Computed formation energy, mean nearest-neighbour distance and density for a set of crystals that contain hafnium

The following table lists 14 crystals that contain hafnium together with their formation energy, mean nearest-neighbour distance and density, values that were obtained from PBE calculations carried out in the unnamed code.

```
crystal        structure  formation energy (eV/atom)  mean nearest-neighbour distance (Å)  density (g/cm³)
MgHfTlAg           F-43m                       0.047                                3.010           10.182
Hf2CuPt           P4/mmm                      -0.560                                2.838           14.377
Hf3Ni4               R-3                      -0.487                                2.554           11.894
ZrHf2Ta2N5          Imm2                      -1.348                                2.232           12.817
Hf3Si2          P6_3/mmc                      -0.126                                2.601            9.061
ZrHf6TiC2N6           Pm                      -1.521                                2.254           11.599
HfWO5               Amm2                      -2.591                                1.919            7.270
ZrHfTaN3            P3m1                      -1.413                                2.242           11.823
Ba4ZrHfNb2O12     P4/mmm                      -3.054                                2.240            6.852
Na2Hf2O5          P4/mmm                      -2.719                                2.174            6.179
HfTi2Ta3N6          Pmm2                      -1.285                                2.174           11.777
HfSn3S8            I-42m                      -0.479                                2.507            4.923
LiHf4CuS8          F-43m                      -1.436                                2.398            6.070
ZrHfTi2N4O2           P1                      -1.960                                1.964            6.407
```

Of all the crystals listed, MgHfTlAg shows the highest formation energy (0.047 eV/atom), while the lowest formation energy belongs to Ba4ZrHfNb2O12 (-3.054 eV/atom). In most cases, a crystal whose formation energy is higher than that of another also has the larger mean nearest-neighbour distance of the two, though some pairs depart from this pattern. HfTi2Ta3N6 runs against this tendency: its formation energy of -1.285 eV/atom is higher than that of ZrHf6TiC2N6 (-1.521 eV/atom), yet its mean nearest-neighbour distance, 2.174 Å, is smaller than the 2.254 Å found for ZrHf6TiC2N6. Taken as a group, the 4 crystals that contain oxygen show a mean formation energy of -2.581 eV/atom, compared with -0.861 eV/atom for the others.